Below are 18 films that contain silicon with their density of states near the Fermi level and work function. All values are calculated: PBEsol, run in CP2K. Structural relaxation was done separately, with PBE.

```
crystal           crystal structure                     film  DOS within 0.2 eV of the Fermi level (states/eV per atom)  work function (eV)
WSiSn(0001)                       –   9 Å, Sn at the surface                                                       0.70                3.82
CuWSi(0001)                       –   9 Å, Cu at the surface                                                       0.69                5.01
W5Si5Ge3Sn2(100)                  –   8 Å, Sn at the surface                                                       0.55                4.62
ZrVSi(001)                   P4/nmm                   14.5 Å                                                       0.87                3.01
WMoSi4(100)                    C2/m                   15.7 Å                                                       0.32                4.59
ZrHfSi2(100)                      –  11 Å, Zr at the surface                                                       0.52                3.79
CoIrSiGe(100)                  P2_1                    9.3 Å                                                       0.83                4.65
TiPtSi2(100)                 Pmn2_1                    5.4 Å                                                       0.97                4.49
WSiAs(0001)                       –   9 Å, As at the surface                                                       0.62                4.28
ZrTiSi4(110)                   F222                    4.3 Å                                                       0.45                3.73
WMo3Si2Ge2(100)                   –   10 Å, W at the surface                                                       0.73                4.46
VSi2(0001)                   P6_422                    6.4 Å                                                       1.07                4.45
CoNiSi2(110)                 Pmc2_1                   11.0 Å                                                       0.49                4.64
NbMo3Si2Ge2(100)                  –  10 Å, Nb at the surface                                                       0.64                4.05
WSiGe(100)                        –   8 Å, Ge at the surface                                                       0.56                4.87
ZrTiSi2Ge2(110)                F222                    6.6 Å                                                       0.50                4.75
CoMoSi(100)                    Pnma                   12.1 Å                                                       0.96                4.88
CoAgSi2(010)                 Pmn2_1                   19.5 Å                                                       0.58                5.09
```

There is no obvious link between the work function and the density of states near the Fermi level in these data. The density of states near the Fermi level is highest for VSi2(0001), with 1.07 states/eV per atom, and lowest for WMoSi4(100), with 0.32 states/eV per atom. CoIrSiGe(100) and CoNiSi2(110) have nearly the same work function, 4.65 eV and 4.64 eV, but clearly different densities of states near the Fermi level: 0.83 states/eV per atom and 0.49 states/eV per atom.